The volume per atom and band gap of crystals of space group Pnma that contain sulfur

Calculations with PBEsol in the unnamed plane-wave code provide the volume per atom and band gap of 11 crystals of space group Pnma that contain sulfur, which are set out in the table below.

```
crystal  volume per atom (Å³)  band gap (eV)
CuPS                     16.9            0.0
CuAsS                    18.9            0.0
CuSbS2                   20.0            0.6
CaHfS3                   20.8            0.5
CuBiS2                   21.2            0.4
SrSnS3                   22.1            0.7
Sn2S3                    22.9            0.4
LaLuS3                   23.4            2.1
Bi2S3                    24.3            1.2
Bi2Se2S                  26.7            1.1
Ca3GeS                   26.9            0.6
```

On the whole, crystals with a larger band gap also tend to have a larger volume per atom, although the tendency is not without exceptions. The comparison between CuSbS2 and Sn2S3 does not fit this picture. The band gap of CuSbS2 is 0.6 eV, larger than the 0.4 eV of Sn2S3, but the volume per atom of CuSbS2 is smaller, at 20.0 Å³ compared with 22.9 Å³. Of all the crystals listed, Ca3GeS shows the largest volume per atom (26.9 Å³), while the smallest volume per atom belongs to CuPS (16.9 Å³).